We calculated the bulk moduli for 9 crystals of space group P6_3/mmc, using PET-MAD-S 1.6+D3(BJ) in UPET, and collected the results in the table that follows. We didn't calculate the mean atomic mass. You can read it off the chemical formula.

| crystal | bulk modulus (GPa) | mean atomic mass (u) |
|---|---|---|
| ScN | 160 | 29.48 |
| CaMoN2 | 223 | 41.01 |
| ZnMoN2 | 287 | 47.34 |
| WO2 | 90 | 71.95 |
| WS2 | 71 | 82.65 |
| WSe2 | 41 | 113.93 |
| NaHgSb | 32 | 115.11 |
| KHgSb | 26 | 120.48 |
| CsHgSb | 23 | 151.75 |

On the whole, the higher the mean atomic mass, the lower the bulk modulus, as a rule rather than without fail. Compare ZnMoN2 with ScN. The mean atomic mass is higher for ZnMoN2 (47.34 u against 29.48 u), but the bulk modulus of ZnMoN2 is higher (287 GPa against 160 GPa).

Take WO2 90 GPa, WS2 71 GPa, WSe2 41 GPa: only one element changes, down its group, and the bulk modulus drops steadily along the way. If you run down the column, ZnMoN2 has the highest bulk modulus at 287 GPa, and CsHgSb has the lowest at 23 GPa. Averaged over the 3 crystals that contain nitrogen, the bulk modulus is 223 GPa. For the remaining ones it is 47 GPa.